**Maximum shift of a host atom and defect formation energy of point defects in crystals that contain selenium**

For 17 point defects in crystals that contain selenium, the maximum shift of a host atom and defect formation energy were calculated with r2SCAN+D3(BJ) using VASP. The results are collected in the following table.

```
crystal     crystal structure                                                defect  max. shift of a host atom (Å)  defect formation energy (eV)
W2Mo2SeS7                P3m1            Mo vacancy (site 1 of 2), cell of 35 atoms                          0.092                          7.09
MoSeS                   P-6m2     S-on-Mo antisite (next to 6 Se), cell of 24 atoms                          0.098                          5.52
Hf2TeSe2S                P3m1  Hf vacancy (next to 3 Se and 3 Te), cell of 23 atoms                          0.419                          5.10
WMoSe3S                  P3m1                           W vacancy, cell of 23 atoms                          0.097                          5.04
Zr2HfSe3S3               P3m1             S vacancy (site 1 of 3), cell of 35 atoms                          0.078                          4.76
Sn4SeS7                    Pm            Sn vacancy (site 3 of 4), cell of 23 atoms                          1.304                          4.62
TaWSe2S2                 P3m1             S vacancy (next to 3 W), cell of 23 atoms                          0.037                          4.02
Ga2SeS                    R3m                    Ga-on-S antisite, cell of 28 atoms                          0.199                          3.63
HfPtTe2Se2               P3m1                     Te interstitial, cell of 25 atoms                          0.343                          2.80
NbSe2                   P-6m2            Se vacancy (site 1 of 4), cell of 35 atoms                          0.649                          2.46
Ga4Te3Se                 P3m1     Ga-on-Te antisite (site 2 of 3), cell of 32 atoms                          0.072                          2.26
HfSeS                    P3m1                      S interstitial, cell of 46 atoms                          1.056                          1.11
Nb2Se3S                  P3m1                      B interstitial, cell of 25 atoms                          0.159                          0.42
ZrSe2               CdI2 type                     Cu interstitial, cell of 28 atoms                          0.055                          0.35
NbMoSe2S2               P-6m2                    S-on-Se antisite, cell of 24 atoms                          0.059                         −0.45
TiSn2Se2S4               P3m1                     Ti interstitial, cell of 37 atoms                          0.173                         −1.88
TiMoSe2S2                P3m1                      F interstitial, cell of 25 atoms                          0.751                         −2.51
```

No clear relation between maximum shift of a host atom and defect formation energy can be seen in this table. Only neutral defects are treated, and the pure elements serve as the reservoir for exchanged atoms.